The band gaps reported here for 9 crystals of three elements are calculated values. They were obtained with VASP, using SCAN. All calculations were performed on structures previously relaxed with r2SCAN. The mean atomic mass is given for reference and is derived from the chemical formula alone.

```
crystal              mean atomic mass (u)  band gap (eV)
Hf2N2O (C2/c)                        80.2           2.45
Ag3PO4 (P-43n)                       52.3           0.49
Nb2FeCo3 (P6_3/mmc)                  69.7           0.00
ZrRuP (Pnma)                         74.4           0.00
GaIn5P6 (P-4m2)                      69.1           1.00
Cd4SeS3 (C2/m)                       78.1           0.25
WMoO6 (P4/mmm)                       47.0           0.18
V2CdO6 (C2/m)                        34.5           2.83
Si4GeSn (P3m1)                       50.6           0.37
```

A mean band gap of 1.49 eV is obtained for the 4 crystals that contain oxygen, compared with 0.32 eV for the rest. For the crystals in the table, the mean atomic mass gives no clear indication of the band gap.